**Films that contain chlorine: mean nearest-neighbour distance, work function and surface energy**

The table below lists the mean nearest-neighbour distance, work function and surface energy of 6 films that contain chlorine. I calculate all values with PBE in VASP 6.6.1.

```
crystal         crystal structure    film  mean nearest-neighbour distance (Å)  work function (eV)  surface energy (J/m²)
Sn2SbCl(11-20)               R-3m   6.7 Å                               2.9446               4.237                    0.4
Cd2P3Cl(001)                 C2/c  15.1 Å                               2.4120               5.056                    0.6
Ni3P2Cl2(010)                C2/m   6.3 Å                               2.1933               5.522                    0.3
Cs2TaCl6(111)               Fm-3m   6.1 Å                               2.6933               3.191                    0.1
V2Cl(001)                    C222  17.2 Å                               2.3911               4.535                    3.9
Cs2WCl6(111)                Fm-3m   6.1 Å                               2.6663               3.791                    0.1
```

Cs2TaCl6(111) has the smallest work function, 3.191 eV, and Ni3P2Cl2(010) the largest, 5.522 eV. On the whole, the work function falls as the mean nearest-neighbour distance rises: where the mean nearest-neighbour distance is larger, the work function tends to be smaller. Against this tendency, Sn2SbCl(11-20) has a larger mean nearest-neighbour distance than Cs2TaCl6(111) (2.9446 Å against 2.6933 Å) and yet a larger work function (4.237 eV against 3.191 eV).